# Mean nearest-neighbour distance, formation energy and density of crystals that contain selenium

16 crystals that contain selenium with their mean nearest-neighbour distance, formation energy and density, calculated with PBEsol in SIESTA 5.4.2. Unlike the other columns, mean atomic mass follows directly from the formula.

```
crystal       structure  mean nearest-neighbour distance (Å)  formation energy (eV/atom)  mean atomic mass (u)  density (g/cm³)
Cd6Te5Se           P2/m                                 2.93                     -0.2788                115.95             7.29
GeSnSe2          P4/mmm                                 2.91                     -0.3592                 87.32             5.85
TeSe3             Im-3m                                 2.91                      0.0549                 91.13             6.17
Ge2SnSe3             Cm                                 2.74                     -0.3360                 83.48             5.67
LuAgSe2      P2_12_12_1                                 2.69                     -1.1526                110.20             8.03
Zn5CdSe2S4           Cm                                 2.37                     -0.6662                 60.46             4.65
Ga2Ag2TeSe3        Fmm2                                 2.52                     -0.2835                 89.96             5.76
Mg6TeSe4S          P3m1                                 2.58                     -1.1797                 51.78             3.16
Pb3Se2S            Immm                                 3.01                     -0.6310                135.27             8.03
Ba2NiWSe6         Fm-3m                                 2.66                     -0.8528                 99.10             6.76
Li2Ga2Te3Se        Fmm2                                 2.55                     -0.6301                 76.89             4.60
Zn3Te2Se           P3m1                                 2.53                     -0.3435                 88.39             5.68
Zn2SeS             P3m1                                 2.38                     -0.6928                 60.45             4.70
Ge2TeSe          P4/mmm                                 2.90                     -0.1585                 87.96             5.96
AgTe2Se          I4/mmm                                 2.90                     -0.0173                110.51             7.20
Sn2SeS3            R-3m                                 2.62                     -0.4370                 68.76             4.65
```

On the whole, the higher the mean atomic mass, the higher the density. Against the trend, Li2Ga2Te3Se has a higher mean atomic mass than Zn2SeS, 76.89 u against 60.45 u, while its density of 4.60 g/cm³ is lower than the 4.70 g/cm³ of Zn2SeS. Likewise, Ga2Ag2TeSe3 has a higher mean atomic mass than Ge2TeSe (89.96 u against 87.96 u) but a lower density (5.76 g/cm³ against 5.96 g/cm³). More room per atom (25.944 Å³ for Ga2Ag2TeSe3, 24.526 Å³ for Ge2TeSe) makes Ga2Ag2TeSe3 the less dense crystal, even with heavier atoms. Mean density: 7.00 g/cm³ for the 3 crystals that contain silver, 5.63 g/cm³ for the rest.